**Calculated ionisation energy, minimum direct gap and surface energy of films with (100) faces**

Listed here are 7 films with (100) faces with their ionisation energy, minimum direct gap and surface energy, all calculated at the PBE level using VASP 6.6.1.

```
crystal	crystal structure	film	ionisation energy (eV)	minimum direct gap (eV)	surface energy (J/m²)
Sr4Bi2O(100)	I4/mmm	5.1 Å	3.02	0.6	0.542
Ga3In2P5(100)	Imm2	6.0 Å	5.36	0.9	0.691
Lu2Si3N4O3(100)	P-42_1m	7.6 Å	4.47	1.2	2.389
ZnSiN2(100)	Pna2_1	10.6 Å	5.51	2.0	1.831
MgTiO3(100)	C2/m	19.0 Å	7.57	3.5	0.247
Na5Br4Cl(100)	I4/mmm	4.2 Å	6.19	3.9	0.217
SiO2(100)	P4_12_12	5.1 Å	8.51	5.7	0.653
```

SiO2(100) has the highest ionisation energy in the table (8.51 eV), and Sr4Bi2O(100) the lowest ionisation energy (3.02 eV). The minimum direct gap generally follows the ionisation energy: where one is higher, the other is usually larger. One exception is Ga3In2P5(100), whose ionisation energy of 5.36 eV is higher than the 4.47 eV of Lu2Si3N4O3(100), whilst its minimum direct gap, 0.9 eV, is smaller than 1.2 eV.